### Table of interlayer binding energy, layer spacing and band gap for sheets that contain sulfur

Table lists 7 sheets that contain sulfur with interlayer binding energy, layer spacing and band gap, calculated with rev-vdW-DF2 in Quantum ESPRESSO.

| crystal | form | binding energy of the two layers (J/m²) | layer spacing (Å) | band gap (eV) |
|---|---|---|---|---|
| TaS2 | turned 180°, S over Ta | 0.361 | 6.1439 | 0.0 |
| HfSeS | parallel, Se over Hf | 0.260 | 6.1913 | 0.7 |
| MoSeS | parallel, S over Mo | 0.361 | 6.3210 | 0.9 |
| SnTeS | parallel, Te over Sn | 0.316 | 6.3699 | 0.0 |
| WS2 | turned 180°, S over S | 0.236 | 6.7903 | 1.7 |
| SnSeS | parallel, Se over S | 0.161 | 6.8176 | 0.6 |
| In2SeS | turned 180°, S over Se | 0.152 | 9.0472 | 1.2 |

The largest layer spacing belongs to In2SeS (9.0472 Å) and the smallest to TaS2 (6.1439 Å). Crystals with a higher interlayer binding energy mostly have a smaller layer spacing. Exception: MoSeS has the higher interlayer binding energy (0.361 J/m² vs 0.260 J/m² for HfSeS), but its layer spacing is larger (6.3210 Å vs 6.1913 Å).